# Films that contain cobalt: maximum atomic spin moment and surface energy

This table gives the maximum atomic spin moment and surface energy of 11 films that contain cobalt as calculated with PBEsol in Quantum ESPRESSO.

```
crystal        crystal structure    film  max. spin moment of an atom (μB)  surface energy (J/m²)
CoCu(11-20)              WC type   9.9 Å                              1.87                   2.33
CoAg(11-20)                 R-3m   6.7 Å                              1.88                   1.39
Co2CuPt(110)                Pmmm   8.4 Å                              1.88                   1.99
CoRh(11-20)              WC type   3.9 Å                              2.04                   2.73
CoNi2Pt3(110)             P4/mmm   7.5 Å                              2.08                   2.48
AlFe2Co(110)              P4/mmm   5.8 Å                              2.51                   2.36
Fe5Co(010)                  Cmmm  12.0 Å                              2.64                   2.85
Fe5Co2(110)                 C2/m   7.7 Å                              2.74                   2.96
Fe2CoNi(110)                Pmmm   4.0 Å                              2.80                   2.44
FeCo(100)                   Cmmm   8.3 Å                              2.86                   2.93
Fe3Co2(001)               I4/mmm  14.1 Å                              2.90                   2.96
```

Crystals with a higher surface energy tend to have a larger maximum atomic spin moment as well. The tendency does not hold for CoRh(11-20) compared with AlFe2Co(110). With 2.73 J/m² its surface energy is higher than the 2.36 J/m² of AlFe2Co(110), while its maximum atomic spin moment of 2.04 μB is smaller than 2.51 μB.